### Maximum atomic spin moment and defect formation energy for phosphorus vacancies

We calculated the maximum atomic spin moment and defect formation energy of 6 phosphorus vacancies at the PBE level with SIESTA 5.4.2. The values are listed in the table below.

| crystal | crystal structure | defect | max. spin moment of an atom (μB) | defect formation energy (eV) |
|---|---|---|---|---|
| In2PN | P-4m2 | P vacancy, cell of 31 atoms | 0.1 | 0.67 |
| B4SbP3 | P-43m | P vacancy, cell of 31 atoms | 0.2 | 5.37 |
| BP | I-4m2 | P vacancy, +1.6% biaxial strain in the (001) plane, cell of 31 atoms | 0.2 | 5.95 |
| AlB4P5 | Cm | P vacancy (site 4 of 5), cell of 29 atoms | 0.4 | 5.29 |
| MgMo2P2O10 | P1 | P vacancy (site 1 of 2), cell of 29 atoms | 0.8 | 1.44 |
| LiFeP | P4/nmm | P vacancy, cell of 23 atoms | 1.8 | 3.58 |

Across the table, the maximum atomic spin moment is largest for the P vacancy in LiFeP (1.8 μB) and smallest for the P vacancy in In2PN (0.1 μB). For the crystals considered here, knowing the maximum atomic spin moment gives little indication of the defect formation energy.

The defects considered are neutral. Defect energies are given with respect to the pure elements as the reservoirs for added or removed atoms.